### Films with (11-20) faces that contain silicon: work function and density of states near the Fermi level

Let's start with the table. It has 14 films with (11-20) faces that contain silicon, and the work function and density of states near the Fermi level for each come from calculations with r2SCAN in VASP. Just so it's clear, the relaxation of the structures was done earlier, with PBEsol.

| crystal | crystal structure | film | work function (eV) | DOS within 0.2 eV of the Fermi level (states/eV per atom) |
|---|---|---|---|---|
| BaSi2(11-20) | P6/mmm | 16.4 Å | 3.1 | 0.395 |
| Mo5Si2C3(11-20) | – | 7 Å, Si at the surface | 4.8 | 0.568 |
| Ce2NiSi3(11-20) | P-6m2 | 4.0 Å | 4.0 | 1.605 |
| Si4GeC(11-20) | P3m1 | 5.5 Å | 5.0 | 0.283 |
| CaSi2(11-20) | R-3m | 7.7 Å | 3.5 | 0.255 |
| WSiC2(11-20) | P3m1 | 4.6 Å | 4.4 | 0.407 |
| Li2Si(11-20) | R-3m | 8.6 Å | 3.2 | 0.184 |
| NiPdSi(11-20) | P3m1 | 4.0 Å | 4.6 | 0.801 |
| Si2GeC(11-20) | R3m | 10.1 Å | 4.6 | 0.251 |
| CoNiSi2Ge2(11-20) | R3m | 7.8 Å | 5.0 | 0.390 |
| HfTiSi2(11-20) | R-3m | 7.6 Å | 4.3 | 0.756 |
| TaSi3C4(11-20) | P3m1 | 7.8 Å | 4.2 | 0.150 |
| SrCaSi4(11-20) | – | 8 Å, Sr at the surface | 3.4 | 0.322 |
| NbSi2C3(11-20) | P3m1 | 7.9 Å | 4.2 | 0.199 |

So two crystals can match in density of states near the Fermi level and still differ in work function: CaSi2(11-20) and Si2GeC(11-20) have 0.255 states/eV per atom and 0.251 states/eV per atom, but 3.5 eV and 4.6 eV. Density of states near the Fermi level and work function don't seem to be connected in any clear way for these crystals. The 3 crystals that contain germanium have a mean work function of 4.9 eV, and the rest have one of 4.0 eV.